# Change in volume per atom, density of states near the Fermi level and distance to the site's neighbours for a set of point defects in crystals that contain tin

VASP 6.6.1 was used to compute the change in volume per atom, density of states near the Fermi level and distance to the site's neighbours of 11 point defects in crystals that contain tin with PBEsol. The table collects the results.

\begin{tabular}{lrrrrr}
\hline
crystal & crystal structure & defect & change in volume (\%) & DOS within 0.4 eV of the Fermi level (states/eV per atom) & mean distance to neighbours (Å) \\
\hline
Cu3Sn & Pmmn & 8.33\% Ag & 2.790 & 0.255 & 2.773 \\
Ni3Cu3Sn2 & P-6m2 & 16.7\% Ag & 2.768 & 0.536 & 2.694 \\
NiCu3Ag2Sn2 & Amm2 & 25\% Bi & 2.649 & 0.375 & 2.894 \\
SiSn & P3m1 & 25\% Al & 2.050 & 0.220 & 2.608 \\
Si4GeSn2C5 & Pm & Bi-doped, cell of 24 atoms & 1.876 & 0.139 & 2.542 \\
Cu3Au3Sn2 & Amm2 & 16.7\% Zn & -0.042 & 0.288 & 2.850 \\
Nb2SnC & P6\_3/mmc & O-doped, cell of 32 atoms & -0.124 & 0.505 & 2.200 \\
CoNiSn4 & P4/mmm & Fe-doped, cell of 24 atoms & -0.182 & 0.485 & 2.643 \\
Cu5AgSn2 & Pmm2 & 12.5\% Cd & -0.520 & 0.274 & 2.787 \\
AuSn & NiAs type & 6.25\% Al & -1.539 & 0.308 & 2.700 \\
Co3Sn2S2 & R-3m & Al-doped, cell of 28 atoms & -1.559 & 0.514 & 2.613 \\
\hline
\end{tabular}

At the top for distance to the site's neighbours stands NiCu3Ag2Sn2 with 25% Bi, with 2.894 Å. At the bottom stands O-doped Nb2SnC, with 2.200 Å. The change in volume per atom and the distance to the site's neighbours show no clear link in this table. Group the crystals by whether they contain copper. The 5 that do have a mean distance to the site's neighbours of 2.800 Å. The others have 2.551 Å.